The table lists 9 crystals that contain yttrium with their volume per atom, elastic constant C33 and formation energy. All values were calculated with PET-OMat-S in UPET.

```
crystal             volume per atom (Å³)  C33 (GPa)  formation energy (eV/atom)
Lu5Y2GaN8 (P4/mmm)                  13.4     330.40                      -1.610
YAl4BN6 (P3m1)                      11.0     366.86                      -1.107
Y4CdAs4S (R3m)                      32.7      66.68                      -0.950
Y2ZnP2Br2 (R3m)                     28.1      43.48                      -1.185
YScAlN3 (P3m1)                      11.5     400.12                      -1.517
CsYBr2Cl2 (R3m)                     35.2      28.63                      -2.136
TbYZn4 (P6/mmm)                     20.5      87.61                      -0.403
YAlN2 (P-6m2)                       14.2     259.04                      -1.123
Y4MgScRh2 (R-3m)                    23.3      67.74                      -0.291
```

- The elastic constant C33 is highest for YScAlN3 (400.12 GPa) and lowest for CsYBr2Cl2 (28.63 GPa).
- The elastic constant C33 and the volume per atom tend to move in opposite directions. A higher elastic constant C33 usually comes with a smaller volume per atom.
- An exception to the trend: Y4CdAs4S has a higher elastic constant C33 than Y2ZnP2Br2 (66.68 GPa against 43.48 GPa), but a larger volume per atom (32.7 Å³ against 28.1 Å³).
- The mean elastic constant C33 is 339.11 GPa for the 4 crystals that contain nitrogen, and 58.83 GPa for the others.

Calculations of this kind do not tell us whether each crystal can be made. Some of them exist only on paper.